Crystals with the bcc structure: calculated shortest interatomic distance and volume per atom

For 7 crystals with the bcc structure, the shortest interatomic distance and volume per atom were calculated with PBEsol in the unnamed plane-wave code and are given in the table.

\begin{tabular}{lrr}
\hline
crystal & shortest distance (Å) & volume per atom (Å³) \\
\hline
Ba & 4.23 & 58.22 \\
Na & 3.61 & 36.35 \\
Mg & 3.08 & 22.52 \\
Li & 2.97 & 20.25 \\
Ta & 2.84 & 17.68 \\
Nb & 2.83 & 17.53 \\
Be & 2.16 & 7.74 \\
\hline
\end{tabular}

Ba has the largest volume per atom in the set, 58.22 Å³, while Be has the smallest volume per atom, 7.74 Å³. Sorted by the shortest interatomic distance, the crystals appear in exactly the same order as sorted by the volume per atom.